# Table of formation energy and density of states near the Fermi level: crystals that contain aluminium

For this sheet I ran PBE calculations in CP2K on 7 crystals that contain aluminium. The table gives the resulting formation energy and density of states near the Fermi level.

```
crystal     structure  formation energy (eV/atom)  DOS within 0.2 eV of the Fermi level (states/eV per atom)
TiNbAl4          Amm2                      -0.346                                                      0.634
Al2GaInNi4       Pmmm                      -0.393                                                      0.455
Al5Ag            C2/m                      -0.011                                                      0.338
AlGaB2P4         Pmm2                       0.277                                                      0.318
Al4CuAg          Cmmm                       0.087                                                      0.309
VAlOs2        Heusler                      -0.435                                                      0.259
TaAlB4           Pmmm                      -0.326                                                      0.200
```

I looked for a connection between the formation energy and the density of states near the Fermi level but see none that is clear. I find the highest formation energy for AlGaB2P4 (0.277 eV/atom) and the lowest for VAlOs2 (-0.435 eV/atom).